Crystals with the fcc structure: density and lattice parameter a

For 6 crystals with the fcc structure, the table gives the density and lattice parameter a as calculated in GPAW 26.7.0 at the PBEsol+D3 level.

<table>
<tr><th>crystal</th><th>density (g/cm³)</th><th>a (Å)</th></tr>
<tr><td>Sr</td><td>2.8</td><td>5.89</td></tr>
<tr><td>Sb</td><td>8.0</td><td>4.66</td></tr>
<tr><td>In</td><td>7.7</td><td>4.63</td></tr>
<tr><td>Ti</td><td>5.0</td><td>3.99</td></tr>
<tr><td>Ir</td><td>23.3</td><td>3.80</td></tr>
<tr><td>Rh</td><td>12.9</td><td>3.76</td></tr>
</table>

The lattice parameter a is largest for Sr, at 5.89 Å, and smallest for Rh, at 3.76 Å. Crystals with a higher density mostly have a smaller lattice parameter a. The tendency does not hold for Sb and Ti. Although Sb has a higher density (8.0 g/cm³ against 5.0 g/cm³), its lattice parameter a of 4.66 Å is larger than the 3.99 Å of Ti.